## Crystals of two elements: density of states near the Fermi level, density and volume per atom

The rows hold 10 crystals of two elements. Their density of states near the Fermi level, density and volume per atom are calculated values, obtained with SCAN in GPAW. The mean atomic mass is not a calculated result. It follows from the formula.

| crystal | structure | mean atomic mass (u) | DOS within 0.2 eV of the Fermi level (states/eV per atom) | density (g/cm³) | volume per atom (Å³) |
|---|---|---|---|---|---|
| Si3C | P-4m2 | 24.07 | 0.1 | 2.718 | 14.704 |
| YAl2 | cubic Laves | 47.62 | 0.5 | 3.920 | 20.172 |
| Al3Ni2 | P-3m1 | 39.67 | 0.2 | 4.929 | 13.364 |
| ZrP | P6_3/mmc | 61.10 | 0.3 | 5.459 | 18.585 |
| VN | rock salt | 32.47 | 0.8 | 6.224 | 8.664 |
| ZnTe | rock salt | 96.49 | 0.5 | 6.993 | 22.912 |
| AgF | rock salt | 63.43 | 0.5 | 7.097 | 14.841 |
| In2Au | antifluorite | 142.20 | 0.3 | 10.391 | 22.725 |
| HfC | rock salt | 95.25 | 0.1 | 12.806 | 12.351 |
| CdAu | CsCl type | 154.69 | 0.2 | 13.874 | 18.514 |

At the top for density stands CdAu, with 13.874 g/cm³. At the bottom stands Si3C, with 2.718 g/cm³. Sort the rows by mean atomic mass, and the density mostly rises along with it. Compare YAl2 with VN. The mean atomic mass is 47.62 u for YAl2 and 32.47 u for VN. The density is 3.920 g/cm³ and 6.224 g/cm³. So YAl2 has the higher mean atomic mass and yet the lower density. The density of YAl2 is below that of VN, though YAl2 has the heavier atoms. Each atom of YAl2 takes 20.172 Å³, against 8.664 Å³. Since density is mean atomic mass divided by volume per atom, that is the whole reason. ZnTe and HfC have nearly the same mean atomic mass, 96.49 u and 95.25 u. Their density differs clearly, 6.993 g/cm³ against 12.806 g/cm³.